# Change in volume per atom and distance to the site's neighbours of point defects in crystals that contain sulfur

Using VASP 6.6.1 with PBE+D3(BJ), the change in volume per atom and distance to the site's neighbours were calculated for 10 point defects in crystals that contain sulfur. The table below shows what came out.

```
crystal     crystal structure                                                                defect  change in volume (%)  mean distance to neighbours (Å)
GeSnSe3S                 P3m1  Bi-doped, −1.6% biaxial strain in the (0001) plane, cell of 24 atoms                 0.562                            2.734
MoTeS                   P-3m1                                                              8.33% Re                -0.482                            2.687
Sn3Se2S4                P-3m1                                            Ga-doped, cell of 36 atoms                -3.273                            2.518
BiSbTe2S                  R3m                                            Cl-doped, cell of 35 atoms                 1.000                            3.082
ZnCdSeS                   R3m                                                                 25% P                -0.673                            2.368
GaIn3Se3S                P3m1  Hg-doped, −1.6% biaxial strain in the (0001) plane, cell of 32 atoms                -1.154                            2.687
Hf2SeS3                  P3m1  Nb-doped, −1.5% biaxial strain in the (0001) plane, cell of 24 atoms                -0.576                            2.496
ZrHfTi2S8                P2/m                                                              12.5% Cl                -0.396                            2.611
W2Mo2Se3S5               P3m1                                                               16.7% I                 1.485                            2.823
VWTe2S2                 P-6m2                                            Cr-doped, cell of 24 atoms                -0.033                            2.627
```

The change in volume per atom spans a range from -3.273 % for Ga-doped Sn3Se2S4 up to 1.485 % for W2Mo2Se3S5 with 16.7% I. These are the smallest and largest values in the table. In this table, a larger change in volume per atom mostly comes with a larger distance to the site's neighbours. We should read this as a tendency, since not every pair of crystals follows it. One exception is given by ZrHfTi2S8 with 12.5% Cl and Hg-doped GaIn3Se3S, with values of change in volume per atom of -0.396 % and -1.154 % and values of distance to the site's neighbours of 2.611 Å and 2.687 Å. Here the crystal with the larger change in volume per atom, ZrHfTi2S8 with 12.5% Cl, has the smaller distance to the site's neighbours. Let us look at one more case that does not follow the pattern. For ZnCdSeS with 25% P the change in volume per atom is -0.673 % and for Ga-doped Sn3Se2S4 it is -3.273 %, so ZnCdSeS with 25% P has the larger change in volume per atom. Even so, its distance to the site's neighbours of 2.368 Å is smaller than the value of 2.518 Å for Ga-doped Sn3Se2S4.